### Table of density and volume per atom for elemental crystals

Listed here are 9 elemental crystals and their density and volume per atom, each value calculated by VASP 6.6.1 with rev-vdW-DF2.

| crystal | structure | density (g/cm³) | volume per atom (Å³) |
|---|---|---|---|
| Rb | I4/mmm | 1.7 | 85.66 |
| Te | R-3m | 6.5 | 32.41 |
| Sb | R-3m | 6.5 | 31.08 |
| Ge | diamond | 5.1 | 23.46 |
| Be | P4/mmm | 1.4 | 10.97 |
| Mo | bcc | 10.2 | 15.60 |
| Au | fcc | 18.7 | 17.52 |
| Sn | diamond | 5.5 | 36.07 |
| Te | P3_121 | 6.3 | 33.51 |

Density is highest for Au (18.7 g/cm³) and lowest for Be (1.4 g/cm³). Here volume per atom says little about density. Density equals mean atomic mass over volume per atom, times 1.6605 to convert from u/Å³ to g/cm³.